Table of band gaps for crystals of space group Pmc2_1

For 6 crystals of space group Pmc2_1, we worked out the band gaps. The method was HSE06@PBE, and the program was GPAW 26.7.0. The table shows the values. The relaxation of the structures was done beforehand, with rVV10. The mean atomic mass is not a calculated result. It follows from the formula.

| crystal | mean atomic mass (u) | band gap (eV) |
|---|---|---|
| GePbSe2 | 109.4 | 1.14 |
| WMoO6 | 47.0 | 3.04 |
| Ge2TeS | 76.2 | 1.34 |
| GeSnSe2 | 87.3 | 1.15 |
| GeSnS2 | 63.9 | 1.58 |
| Ge2SeS | 64.1 | 1.72 |

The largest band gap belongs to WMoO6, with 3.04 eV. The smallest band gap belongs to GePbSe2, with 1.14 eV. The mean atomic mass and the band gap tend to move in opposite directions. A crystal with a higher mean atomic mass usually has a smaller band gap. Ge2SeS and GeSnS2 go against this trend. The mean atomic mass of Ge2SeS is higher (64.1 u against 63.9 u). But its band gap is larger (1.72 eV against 1.58 eV).